Calculations with PySCF at the PBEsol level yielded the minimum direct gaps reported below for 8 crystals that contain barium. The mean atomic mass requires no calculation, as it is fixed by the chemical formula.

| crystal | structure | mean atomic mass (u) | minimum direct gap (eV) |
|---|---|---|---|
| BaTe | rock salt | 132.47 | 1.82 |
| Ba5P4 | Pnma | 90.06 | 0.93 |
| BaSn2PbS4 | C2/m | 88.77 | 0.84 |
| Ba2TiPbO6 | Fm-3m | 62.57 | 1.62 |
| BaZr2PbO6 | P4/mmm | 62.30 | 3.56 |
| BaSrHfSnO6 | F-43m | 61.81 | 3.96 |
| BaLiP | P-6m2 | 58.41 | 0.64 |
| BaSrZr2O6 | P4/mmm | 50.34 | 3.43 |

In this set of crystals, knowing the mean atomic mass gives little indication of the minimum direct gap. The 4 crystals that contain oxygen have a mean minimum direct gap of 3.14 eV, while the remaining ones average 1.06 eV.